The table below lists the lattice parameter a, density and band gap of 16 crystals of space group P-43m that contain tin, all calculated with PBEsol in Quantum ESPRESSO.

```
crystal      a (Å)  density (g/cm³)  band gap (eV)
Si5Sn3        5.85            4.118            0.4
Si3Ge4Sn      5.68            4.481            0.2
Si3SnC4       4.52            4.509            1.7
Sn3P4         5.53            4.718            0.6
CdSn3Te4      6.94            4.871            0.0
Si3Sn5        6.13            4.882            0.0
SiGe4Sn3      5.96            5.285            0.0
SiSn7         6.40            5.434            0.0
Zr3SnC4       5.05            5.679            0.3
Ge3Sn4C       5.84            5.866            0.0
Sn7C          6.17            5.995            0.0
SiSn3C4       4.86            6.272            1.6
ZrSn3C4       5.04            6.409            1.7
GeSn4C3       5.31            6.490            0.0
Ti4PdPt3Sn4   6.15            9.714            0.8
Hf3SnO8       5.09            9.869            3.9
```

There is a rough trend in the table: a larger band gap mostly comes with a smaller lattice parameter a. Take Ti4PdPt3Sn4 (band gap 0.8 eV, lattice parameter a 6.15 Å) and GeSn4C3 (band gap 0.0 eV, lattice parameter a 5.31 Å). The first has the larger band gap, but its lattice parameter a is larger, which goes against the trend. Of all the entries, CdSn3Te4 has the largest lattice parameter a, at 6.94 Å, and Si3SnC4 has the smallest, at 4.52 Å. The 7 crystals that contain carbon have a mean lattice parameter a of 5.26 Å. The others average 5.97 Å. Band gaps calculated with PBEsol are usually smaller than measured ones.